### Data set: distance to the site's neighbours and change in volume per atom of point defects in crystals that contain germanium

This data set lists the distance to the site's neighbours and change in volume per atom of 13 point defects in crystals that contain germanium. All values were calculated with PET-OMat-S in UPET 0.3.1.

```
crystal,crystal structure,defect,mean distance to neighbours (Å),change in volume (%)
Ge5Sn3,P-43m,8.33% C,2.113,-5.142
SiGe7,P-4m2,"P-doped, cell of 32 atoms",2.426,-0.622
Ge3Sn,R3m,"P-doped, cell of 28 atoms",2.562,-0.524
Ge,R-3m,"12.5% Ga, +1.6% biaxial strain in the (111) plane",2.502,-0.449
GeSn,P3m1,"In-doped, cell of 24 atoms",2.755,-0.424
Ge3Sn3N8,C2,8.33% Al,1.882,-0.031
Si7Ge,P-43m,12.5% Ga,2.395,0.164
SiGeN2O,Cc,25% Al,1.834,0.590
Ca3GeO,Imma,"Sb-doped, cell of 30 atoms",3.426,1.030
BaCo2Ge2,I4/mmm,10% Zn,2.487,1.514
SnGeSiC,P3m1,"Bi-doped, cell of 36 atoms",2.468,1.554
Si3Ge3N8,P-6,16.7% Sb,1.980,2.727
Ge5C3,Cm,16.7% As,2.043,9.745
```

The values of change in volume per atom span from -5.142 % (Ge5Sn3 with 8.33% C) up to 9.745 % (Ge5C3 with 16.7% As). There is no discernible trend connecting distance to the site's neighbours with change in volume per atom in this set.